**A table of band gap and electron affinity for films with (101) faces**

The table below collects the band gap and electron affinity of 6 films with (101) faces, all of them calculated with PBE0@PBE in GPAW 26.7.0. Before these calculations were made, the structures had been relaxed with a different method, PBE.

\begin{tabular}{lrrrr}
\hline
crystal & crystal structure & film & band gap (eV) & electron affinity (eV) \\
\hline
NaGaSe2(101) & I4/mcm & 7.4 Å & 3.5 & 2.913 \\
MgZnO2(101) & I4\_1/amd & 7.7 Å & 3.8 & 3.435 \\
Bi2SeO2(101) & I4/mmm & 11.2 Å & 2.7 & 2.784 \\
HfSnO4(101) & I4\_1/amd & 9.7 Å & 4.4 & 3.708 \\
CaCdF4(101) & P4/mmm & 6.4 Å & 7.1 & 3.014 \\
PtS(101) & P4\_2/mmc & 15.3 Å & 2.2 & 4.594 \\
\hline
\end{tabular}

Of the crystals listed, CaCdF4(101) has the largest band gap, 7.1 eV, and PtS(101) the smallest, at 2.2 eV. No clear connection between the electron affinity and the band gap can be made out in this table.